Unnamed-code calculations with HSE03 gave the mean nearest-neighbour distance and density of the 11 crystals of two elements set out in the table. Mean atomic masses are worked out from the formulae alone and are not part of the computed results.

```json
[
  {"crystal": "WN (WC type)", "mean atomic mass (u)": 98.9, "mean nearest-neighbour distance (Å)": 2.18, "density (g/cm³)": 16.3},
  {"crystal": "V3Co (Pm-3n)", "mean atomic mass (u)": 52.9, "mean nearest-neighbour distance (Å)": 2.36, "density (g/cm³)": 7.3},
  {"crystal": "AuSi4 (Ccce)", "mean atomic mass (u)": 61.9, "mean nearest-neighbour distance (Å)": 2.46, "density (g/cm³)": 6.4},
  {"crystal": "AlNi (CsCl type)", "mean atomic mass (u)": 42.8, "mean nearest-neighbour distance (Å)": 2.48, "density (g/cm³)": 6.0},
  {"crystal": "Al2Ir (P-62m)", "mean atomic mass (u)": 82.1, "mean nearest-neighbour distance (Å)": 2.57, "density (g/cm³)": 9.5},
  {"crystal": "Al2Pd (P-62m)", "mean atomic mass (u)": 53.5, "mean nearest-neighbour distance (Å)": 2.60, "density (g/cm³)": 5.9},
  {"crystal": "NbAs (I4_1md)", "mean atomic mass (u)": 83.9, "mean nearest-neighbour distance (Å)": 2.61, "density (g/cm³)": 8.1},
  {"crystal": "AuGe4 (Ccce)", "mean atomic mass (u)": 97.5, "mean nearest-neighbour distance (Å)": 2.64, "density (g/cm³)": 8.5},
  {"crystal": "AuSn4 (Ccce)", "mean atomic mass (u)": 134.4, "mean nearest-neighbour distance (Å)": 2.88, "density (g/cm³)": 8.8},
  {"crystal": "In3Ag5 (Amm2)", "mean atomic mass (u)": 110.5, "mean nearest-neighbour distance (Å)": 2.95, "density (g/cm³)": 9.3},
  {"crystal": "In7Ag (P-6m2)", "mean atomic mass (u)": 114.0, "mean nearest-neighbour distance (Å)": 3.27, "density (g/cm³)": 7.4}
]
```

The largest mean nearest-neighbour distance in the table belongs to In7Ag (3.27 Å), and the smallest to WN (2.18 Å). On the whole, crystals with a higher mean atomic mass also have a larger mean nearest-neighbour distance. The tendency is not without exceptions. Compare WN and Al2Pd. Although WN has the higher mean atomic mass (98.9 u, with 53.5 u for Al2Pd), its mean nearest-neighbour distance is smaller, at 2.18 Å against 2.60 Å. WN and AuGe4 have almost the same mean atomic mass (98.9 u and 97.5 u), yet their values of mean nearest-neighbour distance differ clearly: 2.18 Å against 2.64 Å.